The formation energy, band gap and effective electron mass of crystals that contain barium

This table gives calculated values of the formation energy, band gap and effective electron mass for 9 crystals that contain barium. The calculations were carried out with LDA in SIESTA. The column for mean atomic mass comes from the chemical formula alone and not from the calculations.

| crystal | formation energy (eV/atom) | band gap (eV) | mean atomic mass (u) | electron mass (mₑ) |
|---|---|---|---|---|
| BaSrTl4O4 (P2/m) | -1.71 | 1.3 | 110.65 | 0.253 |
| BaSrPb2O6 (Imm2) | -2.06 | 0.4 | 73.53 | 0.431 |
| Ba3MgO4 (Pm-3m) | -2.66 | 0.5 | 62.54 | 0.244 |
| Ba3SrCl8 (Pm-3m) | -2.96 | 5.3 | 65.27 | 0.436 |
| Ba4Zr3PbO12 (Im-3m) | -3.36 | 2.3 | 61.11 | 0.364 |
| Ba2TaAlO6 (Fm-3m) | -3.55 | 3.6 | 57.86 | 0.767 |
| BaCaZr2O6 (Amm2) | -3.73 | 3.3 | 45.59 | 0.707 |
| BaZrO3 (cubic perovskite) | -3.82 | 3.1 | 55.31 | 0.457 |
| BaSrHf2O6 (P4/mmm) | -3.95 | 3.5 | 67.79 | 0.438 |

- In general, the band gap is larger where the effective electron mass is larger, with some exceptions.
- Not every pair follows this rule. With 0.707 mₑ against 0.436 mₑ, BaCaZr2O6 has a larger effective electron mass than Ba3SrCl8, but its band gap is smaller: 3.3 eV compared with 5.3 eV.
- Of all the entries, BaSrPb2O6 shows the smallest band gap and Ba3SrCl8 the largest, with values of 0.4 eV and 5.3 eV respectively.